The table below gives calculated band gap, ionisation energy and mean nearest-neighbour distance for 11 sheets that contain iodine, obtained with PBEsol as implemented in VASP 6.6.1.

| crystal | band gap (eV) | ionisation energy (eV) | mean nearest-neighbour distance (Å) |
|---|---|---|---|
| BaSrI2F2 | 4.3 | 6.785 | 2.83 |
| BiI3 | 2.6 | 6.490 | 3.07 |
| BiSbI6 | 2.3 | 6.208 | 3.02 |
| AsI3 | 2.2 | 6.131 | 2.84 |
| ZnSnI6 | 0.9 | 6.131 | 2.82 |
| NaScI4 | 1.5 | 6.091 | 2.90 |
| SbI3 | 2.2 | 6.090 | 3.01 |
| Na2ReI3Br3 | 0.9 | 6.029 | 2.67 |
| Na2ReI4Br2 | 0.8 | 6.007 | 2.70 |
| NaAlI4 | 1.8 | 5.877 | 2.80 |
| ZrIN | 0.7 | 5.092 | 2.45 |

In most cases, the entries with a higher ionisation energy are also those with a larger band gap. The trend does not hold for ZnSnI6 and SbI3. Although ZnSnI6 has the higher ionisation energy of the two (6.131 eV versus 6.090 eV), its band gap of 0.9 eV is smaller than that of SbI3 (2.2 eV). The highest ionisation energy in the table belongs to BaSrI2F2 (6.785 eV), and the lowest to ZrIN (5.092 eV).